## Table of elastic constant C12, transverse speed of sound and elastic constant C13 for crystals that contain gallium

Calculations with PET-OMat-S in UPET 0.3.1 gave the elastic constant C12, transverse speed of sound and elastic constant C13 of the 17 crystals that contain gallium shown below. The mean atomic mass follows directly from each formula and is not a calculated quantity.

\begin{tabular}{lrrrr}
\hline
crystal & mean atomic mass (u) & C12 (GPa) & transverse speed of sound (km/s) & C13 (GPa) \\
\hline
YGaPt (P-62m) & 118 & 76 & 1.861 & 94 \\
GaSnTe2 (P4/mmm) & 111 & 41 & 1.676 & 25 \\
TaGaSi (P3\_212) & 93 & 54 & 2.984 & 92 \\
AlGa6Sb3As4 (R3m) & 79 & 31 & 2.541 & 25 \\
Al2Ga3BiAs4 (R3m) & 77 & 34 & 2.442 & 30 \\
Al4Ga3Sb5As2 (R3m) & 77 & 30 & 2.552 & 25 \\
Al4Ga4Sb5As3 (P3m1) & 76 & 34 & 2.572 & 21 \\
Mn2GaAgSe4 (I-42m) & 75 & 44 & 1.789 & 43 \\
Ga4SbAs2P (R3m) & 73 & 31 & 2.680 & 28 \\
ScGaCu2Se4 (I-4) & 70 & 52 & 1.837 & 53 \\
VGaPb2O6 (P4/mmm) & 63 & 118 & 2.978 & 111 \\
Ga8SbAs2P5 (R3m) & 62 & 37 & 3.002 & 31 \\
AlGaIn3N5 (R3m) & 51 & 86 & 3.329 & 73 \\
Y2ScGaN4 (R-3m) & 44 & 125 & 3.309 & 81 \\
VGaC2 (P3m1) & 36 & 142 & 3.245 & 99 \\
Al2GaN3 (I4/mmm) & 28 & 40 & 5.741 & 183 \\
Al5GaN6 (P-6m2) & 24 & 177 & 5.273 & 123 \\
\hline
\end{tabular}

No crystal in the table exceeds the elastic constant C13 of Al2GaN3, which is 183 GPa. None falls below that of Al4Ga4Sb5As3, which is 21 GPa. Where the elastic constant C13 is higher, the elastic constant C12 is mostly higher too. An exception is Al2GaN3. With a higher elastic constant C13 than AlGaIn3N5 (183 GPa and 73 GPa), it has the lower elastic constant C12 (40 GPa and 86 GPa). Dividing the table by whether the crystals contain nitrogen gives 4 crystals with a mean elastic constant C13 of 115 GPa and a remainder with a mean of 52 GPa.